For 7 crystals of space group I-4m2 that contain antimony, the volume per atom, minimum optical phonon frequency and c-axis lattice thermal conductivity at 300 K were calculated with r2SCAN in the unnamed plane-wave code, and the table gathers the results.

| crystal | volume per atom (Å³) | min. optical phonon at Γ (cm⁻¹) | c-axis lattice thermal conductivity at 300 K (W/(m K)) |
|---|---|---|---|
| Al2In3Sb5 | 32.795 | 37.5 | 8 |
| Ga3In2Sb5 | 31.319 | 37.8 | 9 |
| AlGa2In2Sb5 | 31.408 | 38.6 | 10 |
| GaIn2Sb3 | 33.043 | 41.1 | 10 |
| GaIn2SbAs2 | 28.596 | 43.0 | 8 |
| AlGa4Sb5 | 28.968 | 47.3 | 23 |
| Al3Ga2Sb5 | 29.231 | 48.3 | 28 |

Among the 4 crystals that contain aluminium, the mean c-axis lattice thermal conductivity at 300 K is 17 W/(m K), compared with 9 W/(m K) among the others. In most rows, c-axis lattice thermal conductivity at 300 K and minimum optical phonon frequency move together: a higher c-axis lattice thermal conductivity at 300 K usually comes with a higher minimum optical phonon frequency. One pair that goes against it is AlGa2In2Sb5 and GaIn2SbAs2. Although AlGa2In2Sb5 has the higher c-axis lattice thermal conductivity at 300 K, 10 W/(m K) compared with 8 W/(m K), its minimum optical phonon frequency of 38.6 cm⁻¹ is lower than the 43.0 cm⁻¹ of GaIn2SbAs2.